Table of minimum direct gap and shortest interatomic distance for crystals that contain tellurium

Table lists 11 crystals that contain tellurium with minimum direct gap and shortest interatomic distance, calculated with PBEsol in the unnamed code. Note on mean atomic mass: derived from the formula only.

```
crystal,structure,minimum direct gap (eV),mean atomic mass (u),shortest distance (Å)
Ge2Sb2Te5,P-3m1,0.1,114.1,2.95
PbTe,rock salt,0.7,167.4,3.22
TeO2,fluorite,2.6,53.2,2.31
TlInTe2,I4/mcm,0.4,143.6,2.83
ZnTe,zinc blende,1.2,96.5,2.63
MgTe,wurtzite,2.4,76.0,2.79
CdGa2Te4,I-4,1.1,108.9,2.63
CdTe,P3_121,0.2,120.0,2.83
TeO2,P4_12_12,3.0,53.2,1.91
PbTe,zinc blende,1.1,167.4,3.12
SnTeO3,R3c,2.4,58.9,1.95
```

Of all entries, TeO2 (P4_12_12) has the largest minimum direct gap and Ge2Sb2Te5 the smallest (3.0 eV and 0.1 eV). In most rows a higher mean atomic mass goes with a smaller minimum direct gap. Counterexample: mean atomic mass of PbTe (zinc blende) is higher than that of Ge2Sb2Te5 (167.4 u, 114.1 u), yet the minimum direct gap of PbTe (zinc blende) is larger (1.1 eV, 0.1 eV). Averaged over the 3 crystals that contain oxygen, the minimum direct gap is 2.7 eV. Over the rest it is 0.9 eV.